In this section we look at 9 sheets that contain antimony, whose mean nearest-neighbour distance and band gap were calculated with r2SCAN in GPAW and are given in the table below.

| crystal | mean nearest-neighbour distance (Å) | band gap (eV) |
|---|---|---|
| BiSbI6 | 3.053 | 2.576 |
| Ga2AgSbS5 | 2.397 | 0.000 |
| Ge3Bi3SbAs2Se12 | 2.674 | 0.281 |
| SbTe2 | 2.986 | 0.000 |
| Ga3Sb2N | 2.100 | 0.000 |
| GaSb | 2.531 | 0.000 |
| SbAsTeSe2 | 2.779 | 0.873 |
| NaSbBr4 | 2.831 | 2.240 |
| GaSbTeSe2 | 2.731 | 0.273 |

Averaging over the 4 crystals that contain gallium, we obtain a band gap of 0.068 eV, whereas the rest of the table gives 1.194 eV. The table suggests that the band gap generally follows the mean nearest-neighbour distance: crystals whose mean nearest-neighbour distance is larger mostly have a band gap that is larger too. The tendency does not hold for SbTe2 and Ge3Bi3SbAs2Se12. With a larger mean nearest-neighbour distance (2.986 Å against 2.674 Å), SbTe2 still has a smaller band gap (0.000 eV against 0.281 eV).